The density of states near the Fermi level, lattice parameter a and minimum optical phonon frequency shown for these 16 crystals of space group I-4m2 that contain nitrogen are calculated values, obtained with PBEsol in the unnamed code.

```
crystal    DOS within 0.2 eV of the Fermi level (states/eV per atom)  a (Å)  min. optical phonon at Γ (cm⁻¹)
Hf4CN2                                                           0.6   4.52                           129.26
Zr2HfNbN4                                                        0.4   4.50                           144.65
ZrHf2NbN4                                                        0.4   4.49                           128.66
ZrHf2TaN4                                                        0.3   4.48                           110.59
Zr2HfTiN4                                                        0.4   4.47                           150.89
Zr2HfAlN4                                                        0.2   4.47                            68.33
Hf2NbMoN4                                                        0.5   4.43                          -162.89
Zr2TiMoN4                                                        0.5   4.42                           -76.41
ZrHfW2N4                                                         0.5   4.42                          -194.77
Hf2NbAlN4                                                        0.2   4.41                           139.47
ZrTiNb2N4                                                        0.4   4.39                           139.72
TiSiN                                                            0.7   4.37                          -342.57
TiTa2NbN4                                                        0.4   4.34                          -142.00
Ta2Mo2CN                                                         0.5   4.33                           147.27
Ti2Mo2CN                                                         0.8   4.20                           136.27
TiAlN                                                            0.7   4.16                           144.94
```

Across the table, minimum optical phonon frequencies run from -342.57 cm⁻¹ for TiSiN to 150.89 cm⁻¹ for Zr2HfTiN4. As far as this table goes, minimum optical phonon frequency and density of states near the Fermi level appear unrelated. With minimum optical phonon frequencies of 144.65 cm⁻¹ and 144.94 cm⁻¹, Zr2HfNbN4 and TiAlN are almost level in minimum optical phonon frequency, but not in density of states near the Fermi level, where they reach 0.4 states/eV per atom and 0.7 states/eV per atom. In the table, negative phonon frequencies stand for imaginary ones. An imaginary frequency means the structure is not stable in this form.